**Minimum direct gaps for crystals that contain oxygen**

We calculated the minimum direct gaps of 15 crystals that contain oxygen with PBE0, using VASP 6.6.1. The values are collected below. Structures come from an earlier relaxation with PBEsol. The column for mean atomic mass is taken from the formula of each crystal rather than calculated.

```
crystal     structure  minimum direct gap (eV)  mean atomic mass (u)
Ba2SrHf3O9       Cmmm                     6.19                    69
ZrTiPb2O6        Amm2                     4.04                    65
Ta2O5            Pbam                     5.20                    63
Ba4Nb2O9       P6_3/m                     5.95                    59
YTaO4           I-4m2                     5.26                    56
BaNaCeSbO6      F-43m                     4.77                    52
Ba3ZrTi2O9       P4mm                     4.13                    50
Na3AuO3      P4_2/mnm                     4.54                    45
ZrO2         I4_1/amd                     6.58                    41
As2O3            Pccn                     4.80                    40
BaTi2O5            C2                     4.83                    39
SnSiO4            I-4                     6.10                    35
V2CdO6           C2/m                     4.83                    34
MgZn2O3          P3m1                     3.69                    34
TiO2             Pbcn                     4.91                    27
```

The minimum direct gap varies without a clear pattern when the crystals are ordered by mean atomic mass.